This entry collects the elastic constant C12 and transverse speed of sound of 9 crystals that contain tungsten. The values are results of MACE-MPA-0 calculations performed with MACE.

| crystal | C12 (GPa) | transverse speed of sound (km/s) |
|---|---|---|
| TiWN (P3m1) | 107.96 | 1.913 |
| CoWSi2Ge2 (P4/mmm) | 153.33 | 3.160 |
| WSiGe (I4mm) | 154.40 | 3.702 |
| MnW3 (R-3m) | 172.77 | 2.744 |
| Ta2CuW (P4/mmm) | 183.43 | 2.228 |
| Ta4WMo5 (P4/mmm) | 184.17 | 2.609 |
| Ta5W5N12 (P321) | 200.82 | 2.675 |
| Zr2W3N5 (R-3m) | 270.20 | 2.050 |
| TiTaWN3 (P-6) | 287.03 | 2.346 |

At the upper end of the range in elastic constant C12 stands TiTaWN3, with 287.03 GPa. At the lower end stands TiWN, with 107.96 GPa. Comparison of the transverse speed of sound with the elastic constant C12 reveals no consistent tendency in either direction.